**Crystals that contain chlorine: calculated formation energy and mean nearest-neighbour distance**

The following table reports calculated formation energy and mean nearest-neighbour distance for 8 crystals that contain chlorine, obtained with PET-MAD-S 1.6 in UPET 0.3.1.

<table>
<tr><th>crystal</th><th>formation energy (eV/atom)</th><th>mean nearest-neighbour distance (Å)</th></tr>
<tr><td>SnBN2Cl (I-4m2)</td><td>-0.319</td><td>1.79</td></tr>
<tr><td>Sc2Cl3F3 (P-6m2)</td><td>-2.749</td><td>2.30</td></tr>
<tr><td>LiCuBrCl (R3m)</td><td>-1.237</td><td>2.36</td></tr>
<tr><td>Cs2AuAsCl6 (Fm-3m)</td><td>-1.316</td><td>2.76</td></tr>
<tr><td>YTl2AuCl6 (Fm-3m)</td><td>-1.495</td><td>2.84</td></tr>
<tr><td>KAgCl2 (P-3m1)</td><td>-1.404</td><td>2.89</td></tr>
<tr><td>In2BrCl (P4/mmm)</td><td>-0.868</td><td>3.35</td></tr>
<tr><td>Rb2BrCl (P4/mmm)</td><td>-2.138</td><td>3.48</td></tr>
</table>

The formation energy ranges from -2.749 eV/atom for Sc2Cl3F3 to -0.319 eV/atom for SnBN2Cl. Within this set, the mean nearest-neighbour distance and the formation energy show no clear relation to each other.